I computed work function and density of states near the Fermi level for 18 films that contain ruthenium with PBE, using CP2K. The results are in the table. All structures had been relaxed with PBEsol first.

```
crystal            crystal structure                     film  work function (eV)  DOS within 0.2 eV of the Fermi level (states/eV per atom)
ZrRuSi2(010)                  Pmc2_1                   21.2 Å                2.94                                                        0.6
LaRu3SiSb(11-20)               P-6m2                    5.7 Å                3.98                                                        1.1
Al3NiRu(100)                    I4mm                    9.2 Å                4.19                                                        0.5
RuW(11-20)                      R-3m                    8.3 Å                4.24                                                        0.9
RuO2(001)                     rutile                   10.8 Å                4.36                                                        0.4
PtRu2(001)                      Immm                   12.2 Å                4.37                                                        1.4
TiTaRu2(110)                  P4/mmm                    4.3 Å                4.38                                                        0.8
Ti2Al3Ru(010)                      –  12 Å, Ru at the surface                4.42                                                        0.8
NbAl2Ru(100)                   I-4m2                    5.9 Å                4.51                                                        0.6
Al4NiIr2Ru(10-10)               R-3m                    6.0 Å                4.60                                                        0.5
Rh5Ru(100)                      C2/m                    5.7 Å                4.62                                                        1.3
LaRu2P2(101)                  I4/mmm                    7.5 Å                4.76                                                        0.7
Al2NiAgRu(110)                  I4mm                    8.4 Å                4.79                                                        0.5
TaVRu2(110)                   P4/mmm                    8.3 Å                4.82                                                        1.1
TaAlRu2(110)                  P4/mmm                    6.5 Å                4.83                                                        0.7
Pt4Ru(001)                      Immm                   20.7 Å                5.00                                                        1.2
RuB2(100)                       Pmmn                   14.2 Å                5.08                                                        0.3
NiRuSi4(101)                  P4/mmm                    9.5 Å                5.11                                                        0.5
```

There is no obvious link between the work function and the density of states near the Fermi level in these data. The work function hardly differs between Al2NiAgRu(110) (4.79 eV) and TaVRu2(110) (4.82 eV). The density of states near the Fermi level does: 0.5 states/eV per atom against 1.1 states/eV per atom.